Using VASP 6.6.1 and r2SCAN+D4, the band gap, elastic constant C12 and volume per atom were calculated for 12 crystals of three elements, as listed in the table below.

| crystal | band gap (eV) | C12 (GPa) | volume per atom (Å³) |
|---|---|---|---|
| K2IBr (P4/mmm) | 3.915 | 4 | 34.955 |
| InB3N4 (P-43m) | 3.876 | 189 | 8.020 |
| K4SeS (R-3m) | 2.599 | 13 | 35.481 |
| CsKS (half-Heusler) | 2.382 | 12 | 39.930 |
| CsKTe (half-Heusler) | 2.281 | 9 | 53.163 |
| CdH2O2 (P-3m1) | 2.245 | 60 | 9.794 |
| CsKSe (half-Heusler) | 2.213 | 10 | 44.364 |
| GaAlAs2 (P3m1) | 1.252 | 51 | 22.573 |
| MgHgSe2 (P3m1) | 0.691 | 45 | 27.615 |
| GaAlSb2 (P3m1) | 0.538 | 38 | 28.869 |
| CsCdSb (P4/nmm) | 0.000 | 10 | 36.508 |
| In2AsP (R-3m) | 0.000 | 53 | 21.601 |

The highest elastic constant C12 belongs to InB3N4, and the lowest to K2IBr. Crystals with a higher elastic constant C12 mostly have a smaller volume per atom. CsKS and K2IBr go against this: CsKS has an elastic constant C12 of 12 GPa and K2IBr one of 4 GPa, but the volume per atom is 39.930 Å³ for CsKS and 34.955 Å³ for K2IBr, so that of CsKS is larger. The 5 crystals that contain potassium have a mean elastic constant C12 of 10 GPa, the others one of 64 GPa.